Below are the substitution energy, change in volume per atom, distance to the site's neighbours and gap between filled and empty levels for 11 platinum-doped crystals. I obtained every value from r2SCAN+rVV10 calculations run in the unnamed plane-wave code.

| crystal | crystal structure | defect | substitution energy (eV) | change in volume (%) | mean distance to neighbours (Å) | gap between filled and empty levels (eV) |
|---|---|---|---|---|---|---|
| SiO2 | P4_2/mnm | Pt-doped, cell of 48 atoms | 8.0 | 2.5 | 1.940 | 3.518 |
| GeO2 | P4_2/mnm | Pt-doped, cell of 24 atoms | 3.9 | 2.3 | 1.974 | 2.201 |
| SnS2 | P6_3mc | Pt-doped, cell of 24 atoms | 0.1 | -1.9 | 2.405 | 1.541 |
| ZnO | wurtzite | Pt-doped, cell of 36 atoms | 5.4 | 1.0 | 2.163 | 0.644 |
| CdSiP2 | I-42d | Pt-doped, cell of 40 atoms | 0.4 | -1.6 | 2.355 | 0.629 |
| MoS2 | P6_3/mmc | Pt-doped, cell of 24 atoms | 4.7 | 1.8 | 2.435 | 0.361 |
| HgS | zinc blende | Pt-doped, cell of 32 atoms | 1.5 | -1.4 | 2.346 | 0.000 |
| Cu2ZnSnSe4 | I-42m | Pt-doped, cell of 32 atoms | 1.7 | -1.9 | 2.435 | 0.000 |
| MgSe | zinc blende | Pt-doped, cell of 54 atoms | 4.7 | -0.3 | 2.527 | 0.000 |
| Sb2S3 | Pnma | Pt-doped, cell of 40 atoms | 1.1 | -1.7 | 2.304 | 0.000 |
| BiFeO3 | R3c | Pt-doped, cell of 40 atoms | 4.0 | 0.7 | 2.049 | 0.000 |

Among these results, Pt-doped SnS2 has the lowest substitution energy (0.1 eV) and Pt-doped SiO2 the highest substitution energy (8.0 eV). I see a general tendency for a higher substitution energy to go with a larger change in volume per atom. I note an exception in Pt-doped Cu2ZnSnSe4 compared with Pt-doped CdSiP2: its substitution energy is higher (1.7 eV versus 0.4 eV), while its change in volume per atom is smaller (-1.9 % versus -1.6 %).